The table lists the density of states near the Fermi level and defect formation energy of 8 point defects in crystals that contain tin. All values were calculated with PBE in GPAW 26.7.0.

| crystal | crystal structure | defect | DOS within 0.4 eV of the Fermi level (states/eV per atom) | defect formation energy (eV) |
|---|---|---|---|---|
| LiScSn | half-Heusler | Sc-on-Sn antisite, cell of 24 atoms | 0.6 | 4.0 |
| CaZrIn3Sn3 | P4mm | Sn interstitial, cell of 33 atoms | 0.5 | 1.6 |
| Li2AgSn | F-43m | Li vacancy (next to 4 Ag and 4 Li), cell of 31 atoms | 0.3 | 1.3 |
| SiGeSn2 | R3m | Ge vacancy, cell of 27 atoms | 0.3 | 0.0 |
| ZrSnSe4 | Imma | Se-on-Sn antisite, cell of 24 atoms | 0.2 | 1.5 |
| SiGe4Sn3 | P3m1 | Ge vacancy (site 2 of 4), cell of 31 atoms | 0.2 | 1.5 |
| Cd2SnSe3 | P-3m1 | Cd vacancy, cell of 23 atoms | 0.2 | 1.0 |
| Ge3Sn | P-4m2 | Li interstitial, cell of 33 atoms | 0.1 | -0.2 |

Among these crystals, the Sc-on-Sn antisite in LiScSn has the highest defect formation energy (4.0 eV) and the Li interstitial in Ge3Sn the lowest defect formation energy (-0.2 eV). Crystals with a higher density of states near the Fermi level tend to have a higher defect formation energy as well. The Ge vacancy in SiGeSn2 and the Se-on-Sn antisite in ZrSnSe4 go against this. Although the Ge vacancy in SiGeSn2 has the higher density of states near the Fermi level of the two (0.3 states/eV per atom and 0.2 states/eV per atom), its defect formation energy of 0.0 eV is lower than the 1.5 eV of the Se-on-Sn antisite in ZrSnSe4. The mean defect formation energy is 0.4 eV for the 3 crystals that contain germanium and 1.9 eV for all others.

These energies are for neutral defects. The pure elements serve as the source and sink of atoms.